Crystals of space group Cmmm that contain bismuth: formation energies

Calculations with r2SCAN in GPAW gave the formation energies listed here. The table holds 6 crystals of space group Cmmm that contain bismuth. The mean atomic mass does not depend on the method. It follows from the formula.

```
crystal	mean atomic mass (u)	formation energy (eV/atom)
La3TiBi2O9	68.44	-2.3672
Bi4TeSeO4	110.65	-0.9786
BiSbSeO2	88.34	-0.9636
InAu3BiSb	172.75	-0.0739
Ag9AuBi2	132.15	0.0559
AgBi3	183.70	0.2801
```

- There is a tendency here. A higher mean atomic mass mostly means a higher formation energy.
- The tendency does not hold for Bi4TeSeO4 and BiSbSeO2. The mean atomic mass is 110.65 u for Bi4TeSeO4 and 88.34 u for BiSbSeO2. The formation energy is -0.9786 eV/atom for Bi4TeSeO4 and -0.9636 eV/atom for BiSbSeO2, so lower for Bi4TeSeO4.
- AgBi3 has the highest formation energy, at 0.2801 eV/atom. La3TiBi2O9 has the lowest, at -2.3672 eV/atom.
- 3 crystals here contain oxygen. Their mean formation energy is -1.4365 eV/atom. For the others, it is 0.0874 eV/atom.